The table below gives the longitudinal speed of sound, mean nearest-neighbour distance and Young's modulus of 9 crystals that contain tin, calculated with MACE-MPA-0 in MACE.

| crystal | longitudinal speed of sound (km/s) | mean nearest-neighbour distance (Å) | Young's modulus (GPa) |
|---|---|---|---|
| In4Au4Sn3Sb (Pm) | 2.911 | 2.9030 | 37 |
| YMn6Si2Ge2Sn2 (P6/mmm) | 5.559 | 2.5960 | 191 |
| La4Sn2Pb (I-42d) | 3.094 | 3.2746 | 57 |
| SrHf2SnO6 (Pmm2) | 5.456 | 2.1230 | 169 |
| Ni6Cu2AuSn3 (Immm) | 4.340 | 2.5711 | 90 |
| Mn3CuAu2Sn2 (Amm2) | 3.288 | 2.7828 | 68 |
| Sr2RuSnO6 (Fm-3m) | 6.241 | 2.1823 | 181 |
| Sn4Se3S (Pm-3m) | 3.674 | 3.0036 | 53 |
| Ge3SnTe2Se2 (C2/m) | 3.779 | 2.8890 | 66 |

At 3.2746 Å, the mean nearest-neighbour distance of La4Sn2Pb is the largest in the table. That of SrHf2SnO6, at 2.1230 Å, is the smallest. Crystals with a higher Young's modulus tend, on the whole, to have a smaller mean nearest-neighbour distance. For YMn6Si2Ge2Sn2 and SrHf2SnO6 the tendency is reversed. The Young's modulus is 191 GPa for YMn6Si2Ge2Sn2 and 169 GPa for SrHf2SnO6, while the mean nearest-neighbour distance is 2.5960 Å and 2.1230 Å, so that the mean nearest-neighbour distance of YMn6Si2Ge2Sn2 is larger despite its higher Young's modulus.